## The defect formation energy and maximum shift of a host atom of point defects in crystals that contain germanium

What follows is a table of 6 point defects in crystals that contain germanium with their defect formation energy and maximum shift of a host atom, each value calculated with revPBE+D3(BJ) in CP2K.

| crystal | crystal structure | defect | defect formation energy (eV) | max. shift of a host atom (Å) |
|---|---|---|---|---|
| ZnGeAsP | R3m | Zn vacancy, cell of 27 atoms | 2.4 | 0.325 |
| La3AgGeS7 | P6_3 | La vacancy, cell of 23 atoms | 8.9 | 1.334 |
| GePb3C2 | P3m1 | Ge vacancy, cell of 23 atoms | -1.3 | 0.694 |
| Ge3Sn3N8 | Imm2 | Ge-on-Sn antisite (4-fold site), cell of 28 atoms | -0.2 | 0.117 |
| GeSn3O8 | P2/m | Li interstitial, cell of 25 atoms | -1.6 | 0.278 |
| SiGeO4 | P-42_1m | Si-on-Ge antisite, cell of 24 atoms | -3.0 | 0.089 |

The maximum shift of a host atom and the defect formation energy broadly go together here, so that a larger maximum shift of a host atom usually comes with a higher defect formation energy. The Ge vacancy in GePb3C2 and the Zn vacancy in ZnGeAsP go against the trend. With a maximum shift of a host atom of 0.694 Å, the Ge vacancy in GePb3C2 lies above the Zn vacancy in ZnGeAsP at 0.325 Å, while its defect formation energy is lower, at -1.3 eV against 2.4 eV.

These are neutral defects, and their energies assume the atoms are exchanged with the pure elements.